The table lists the mean nearest-neighbour distance, work function and density of states near the Fermi level of 13 films with (001) faces. All values were calculated with PBEsol in the unnamed plane-wave code.

```
crystal,crystal structure,film,mean nearest-neighbour distance (Å),work function (eV),DOS within 0.2 eV of the Fermi level (states/eV per atom)
IrO2(001),Pa-3,12.2 Å,1.9543,5.5,0.76
Ti2Si2GeC(001),–,"9 Å, C at the surface",2.0596,4.2,0.45
Ba2MoO4(001),I4/mmm,13.5 Å,2.2184,1.0,0.44
Hf3CN2(001),Immm,19.3 Å,2.2271,2.8,0.30
NiSbSe(001),P2_13,6.0 Å,2.4048,4.6,0.75
AlFe4Si2(001),–,"10 Å, Si at the surface",2.4124,4.5,0.58
ZrHfSi2(001),–,"12 Å, Zr at the surface",2.5435,3.2,0.59
Ir(001),fcc,3.8 Å,2.5762,5.8,1.80
MoSiAs(001),–,"8 Å, As at the surface",2.6080,4.7,0.71
WSiGe(001),–,"8 Å, Ge at the surface",2.6098,4.6,0.56
CaRu4Sn6(001),I-42m,14.7 Å,2.6590,4.6,0.75
AuSn2(001),Pbca,11.8 Å,2.7038,4.4,0.43
Mg2CdHg3(001),–,"14 Å, Cd at the surface",2.9554,4.0,0.38
```

The largest work function in the table belonged to Ir(001) (5.8 eV), the smallest to Ba2MoO4(001) (1.0 eV). In most pairs of crystals, the one with the larger work function also had the higher density of states near the Fermi level. An example that did not follow was AuSn2(001) against ZrHfSi2(001). The work function was 4.4 eV for AuSn2(001) and 3.2 eV for ZrHfSi2(001), yet the density of states near the Fermi level of AuSn2(001) (0.43 states/eV per atom) was lower than that of ZrHfSi2(001) (0.59 states/eV per atom).